This page collects the bulk modulus, volume per atom and longitudinal speed of sound of 9 crystals of two elements, as calculated with EAM in LAMMPS 22 Jul 2025.

```
crystal             bulk modulus (GPa)  volume per atom (Å³)  longitudinal speed of sound (km/s)
ZrAg5 (F-43m)                   106.80                18.253                               4.036
TaCu5 (P6_322)                  132.01                12.321                               4.189
CoCu3 (R-3m)                    134.27                11.652                               4.812
CoCu3 (P-6m2)                   139.32                11.753                               4.865
Cu3Ag (Cu3Au type)              145.66                13.270                               4.753
Al3Cu4 (C2/m)                   147.78                12.814                               5.960
Ni2Mo (P6_3/mmc)                156.55                12.782                               5.058
Fe7Co (C2/m)                    175.01                11.647                               5.902
Fe7Ni (Pmmm)                    191.70                11.454                               6.012
```

Fe7Ni has the highest bulk modulus in the table, at 191.70 GPa, while ZrAg5 has the lowest bulk modulus, at 106.80 GPa. There is a general tendency here: where the longitudinal speed of sound is higher, the bulk modulus is usually higher as well. This does not hold for CoCu3 (R-3m) and Cu3Ag. The longitudinal speed of sound of CoCu3 (R-3m) is higher (4.812 km/s against 4.753 km/s), but its bulk modulus of 134.27 GPa is lower than the 145.66 GPa of Cu3Ag.